Crystals that contain germanium, calculated density and mean nearest-neighbour distance

The following table contains calculated values of the density and mean nearest-neighbour distance for 11 crystals that contain germanium. The calculations were carried out in CP2K with PBE. It should be noted that the mean atomic mass is taken from the formula rather than from the calculations.

```json
[
  {"crystal": "Zn4Si3GeN8 (P-4)", "density (g/cm³)": 5.068, "mean nearest-neighbour distance (Å)": 1.846, "mean atomic mass (u)": 33.15},
  {"crystal": "SiGe2SnS5 (Cm)", "density (g/cm³)": 3.657, "mean nearest-neighbour distance (Å)": 2.361, "mean atomic mass (u)": 50.26},
  {"crystal": "Si4GeSn (P3m1)", "density (g/cm³)": 3.583, "mean nearest-neighbour distance (Å)": 2.433, "mean atomic mass (u)": 50.61},
  {"crystal": "PdIrSiGe (Pmn2_1)", "density (g/cm³)": 10.657, "mean nearest-neighbour distance (Å)": 2.444, "mean atomic mass (u)": 99.84},
  {"crystal": "SiGe3 (P3m1)", "density (g/cm³)": 4.443, "mean nearest-neighbour distance (Å)": 2.452, "mean atomic mass (u)": 61.49},
  {"crystal": "SiGe7 (Amm2)", "density (g/cm³)": 4.734, "mean nearest-neighbour distance (Å)": 2.466, "mean atomic mass (u)": 67.06},
  {"crystal": "Si3Ge4Pb (Amm2)", "density (g/cm³)": 4.914, "mean nearest-neighbour distance (Å)": 2.467, "mean atomic mass (u)": 72.75},
  {"crystal": "Pd6Si2Ge (P-6)", "density (g/cm³)": 9.511, "mean nearest-neighbour distance (Å)": 2.507, "mean atomic mass (u)": 85.26},
  {"crystal": "AuRhGe2 (Pmn2_1)", "density (g/cm³)": 10.728, "mean nearest-neighbour distance (Å)": 2.523, "mean atomic mass (u)": 111.28},
  {"crystal": "WMoSi3Ge (Amm2)", "density (g/cm³)": 8.590, "mean nearest-neighbour distance (Å)": 2.623, "mean atomic mass (u)": 72.78},
  {"crystal": "NbGe (rock salt)", "density (g/cm³)": 7.485, "mean nearest-neighbour distance (Å)": 2.638, "mean atomic mass (u)": 82.77}
]
```

AuRhGe2 is found to have the highest density in the table (10.728 g/cm³), while Si4GeSn has the lowest (3.583 g/cm³). As a rule, the crystals with the higher density are also those with the higher mean atomic mass.

Zn4Si3GeN8 and SiGe3 run against this tendency. Although Zn4Si3GeN8 has the higher density (5.068 g/cm³, compared with 4.443 g/cm³ for SiGe3), its mean atomic mass of 33.15 u is lower than the 61.49 u of SiGe3. Heavier atoms would by themselves give SiGe3 the higher density. The volume per atom of SiGe3, 23.0 Å³, is however sufficiently above that of Zn4Si3GeN8, 10.9 Å³, that SiGe3 is the less dense crystal, as follows from density being mean atomic mass divided by volume per atom.